Data for crystals that contain titanium: volume per atom and density

In the table below, 15 crystals that contain titanium are listed together with their volume per atom and density, which were calculated with PBE using the unnamed code.

| crystal | structure | volume per atom (Å³) | density (g/cm³) |
|---|---|---|---|
| HfTi2N3 | P2/m | 10.4 | 8.414 |
| TiTaC2 | P4/mmm | 10.7 | 9.783 |
| ZrTiO4 | Pc | 11.2 | 5.023 |
| HfTi2MoO8 | Cmm2 | 11.4 | 6.032 |
| TiCd2O4 | Pbam | 12.3 | 6.473 |
| Ti3MoN2 | Imm2 | 12.6 | 5.894 |
| Ca2TiSnO6 | P4/mmm | 12.6 | 4.525 |
| Sr4Ti3O10 | I4/mmm | 12.9 | 4.951 |
| Ti8Mn4Be3Os | Pm-3m | 13.4 | 6.369 |
| Ti3Co3SiGe2 | P-62c | 13.5 | 6.739 |
| Ti3NbAl2C2 | P3m1 | 14.1 | 4.619 |
| ScTi3Al12 | P4mm | 16.2 | 3.272 |
| Ti2TaNbMo4 | P2_1/m | 16.4 | 9.516 |
| HfTiSi | P6_3/mmc | 16.8 | 8.391 |
| ZrTiSe4 | P4/nbm | 23.2 | 5.435 |

In this set of crystals, the density shows no clear dependence on the volume per atom. Density equals mean atomic mass over volume per atom. If the mass is given in u and the volume in Å³, a factor of 1.6605 converts the result to g/cm³.